Density and volume per atom for crystals of space group R3m

We calculated the density and volume per atom of 13 crystals of space group R3m with PBE+D3(BJ), using GPAW. The values are collected below. Mean atomic masses come directly from the formulas, not from the calculations.

| crystal | density (g/cm³) | mean atomic mass (u) | volume per atom (Å³) |
|---|---|---|---|
| MnZnPCl | 3.494 | 46.69 | 22.19 |
| ScCuAsCl | 4.110 | 54.72 | 22.11 |
| CdSnS3 | 5.037 | 65.46 | 21.58 |
| MgSnAs2 | 4.444 | 73.21 | 27.36 |
| NiICl | 5.115 | 73.68 | 23.92 |
| Ga2Te2S | 5.993 | 85.34 | 23.65 |
| CdSnAs2 | 5.586 | 95.24 | 28.31 |
| Cd2PI | 5.127 | 95.67 | 30.99 |
| Sb2TeSe2 | 6.338 | 105.81 | 27.72 |
| ZnCdTe2 | 5.551 | 108.25 | 32.38 |
| TaTeS | 8.624 | 113.54 | 21.86 |
| HgCdSe2 | 6.744 | 117.74 | 28.99 |
| TaTe2 | 9.511 | 145.38 | 25.38 |

Across the table the density ranges from 3.494 g/cm³ for MnZnPCl to 9.511 g/cm³ for TaTe2. Crystals with a higher density mostly have a higher mean atomic mass as well. An exception appears with Ga2Te2S, whose density of 5.993 g/cm³ exceeds that of Cd2PI (5.127 g/cm³). Its mean atomic mass, 85.34 u, is nevertheless lower than that of Cd2PI, 95.67 u. The lower density of Cd2PI comes from the space its atoms occupy. Its volume per atom is 30.99 Å³, compared with 23.65 Å³ for Ga2Te2S, and this outweighs its heavier atoms. Crystals that contain tellurium (5 of them) average 7.203 g/cm³ in density, compared with 4.957 g/cm³ for the remaining entries.